Calculated mean nearest-neighbour distance and work function of films that contain tungsten

Here we collect the mean nearest-neighbour distance and work function of 11 films that contain tungsten. The values come from calculations with PBEsol, run in GPAW 26.7.0.

```
crystal           crystal structure                     film  mean nearest-neighbour distance (Å)  work function (eV)
InW(110)                          –   9 Å, In at the surface                                 2.71               4.022
WMo2(0001)                CdI2 type                   13.6 Å                                 2.62               4.148
WMo(110)                       Cmme                    6.4 Å                                 2.60               4.346
TaWSi4(100)                    C2/m                   16.0 Å                                 2.59               4.303
Ta2W5Si5Ge3(001)                  –  12 Å, Ta at the surface                                 2.57               4.316
ReW3(010)                      Immm                    4.4 Å                                 2.56               4.692
NbW2Si6(001)                   Fmmm                    6.8 Å                                 2.55               4.535
WMoSi4(100)                    C2/m                    7.8 Å                                 2.54               4.520
NiW(110)                     P4/mmm                    3.7 Å                                 2.44               4.493
WP2(100)                     Cmc2_1                    9.5 Å                                 2.27               4.853
WC(001)                        Cmcm                    5.9 Å                                 2.01               4.386
```

The work function ranges from 4.022 eV for InW(110) to 4.853 eV for WP2(100). Crystals with a larger mean nearest-neighbour distance mostly have a smaller work function. ReW3(010) and WC(001) break the pattern. The mean nearest-neighbour distance is 2.56 Å for ReW3(010) and 2.01 Å for WC(001). The work function is 4.692 eV for ReW3(010) and 4.386 eV for WC(001), so that of ReW3(010) is larger.